Calculated distance to the site's neighbours and change in volume per atom of point defects in crystals that contain selenium

The table lists the distance to the site's neighbours and change in volume per atom of 8 point defects in crystals that contain selenium, calculated with r2SCAN in the unnamed code.

| crystal | crystal structure | defect | mean distance to neighbours (Å) | change in volume (%) |
|---|---|---|---|---|
| ScInSe2 | R3m | P-doped, cell of 28 atoms | 2.67 | -0.1 |
| Pb3TeSeS | P3m1 | Al-doped, cell of 24 atoms | 2.87 | -1.0 |
| ZnAg2GeSe4 | I-4 | B-doped, cell of 40 atoms | 2.08 | -2.8 |
| Ge2Se3S | C2 | 4.17% As | 2.44 | -0.4 |
| Mg2Cd2Te3Se | C2 | Al-doped, cell of 32 atoms | 2.69 | -0.1 |
| CuBSe2 | I-42d | 5% Bi | 2.33 | 1.9 |
| GaInSe3 | R32 | Al-doped, cell of 30 atoms | 2.59 | -0.4 |
| InCuSe2 | I-42d | 10% W | 2.42 | 1.9 |

Of the crystals listed, Al-doped Pb3TeSeS has the largest distance to the site's neighbours (2.87 Å) and B-doped ZnAg2GeSe4 the smallest (2.08 Å). Among the crystals listed, the distance to the site's neighbours gives no clear indication of the change in volume per atom.